### Calculated mean nearest-neighbour distance and surface energy for films with (001) faces

Below are calculated mean nearest-neighbour distance and surface energy for 9 films with (001) faces. Method: PBEsol, program: Quantum ESPRESSO.

```
crystal      crystal structure    film  mean nearest-neighbour distance (Å)  surface energy (J/m²)
Pd(001)                    fcc   7.8 Å                                2.722                    1.9
TiW2(001)                 Fmmm  13.3 Å                                2.666                    3.3
TiSi2(001)                Fddd   4.2 Å                                2.470                    2.1
PdSi(001)                 Pnma   9.1 Å                                2.416                    1.8
MnCoSi(001)               Pnma  10.2 Å                                2.296                    2.7
MnS2(001)                Fd-3m   7.0 Å                                2.229                    0.6
MnF2(001)               rutile   8.3 Å                                2.011                    0.6
MoO2(001)                Fd-3m   4.1 Å                                1.937                    0.4
HfTiO4(001)               P2/c   5.0 Å                                1.924                    1.2
```

On the whole, mean nearest-neighbour distance goes up with surface energy: where the surface energy is higher, the mean nearest-neighbour distance tends to be larger too. Compare MnCoSi(001) and Pd(001): MnCoSi(001) has a surface energy of 2.7 J/m² and Pd(001) one of 1.9 J/m², so MnCoSi(001) has the higher surface energy. Its mean nearest-neighbour distance is smaller, though: 2.296 Å for MnCoSi(001), 2.722 Å for Pd(001). Of all the crystals here, HfTiO4(001) has the smallest mean nearest-neighbour distance, 1.924 Å, and Pd(001) the largest, 2.722 Å.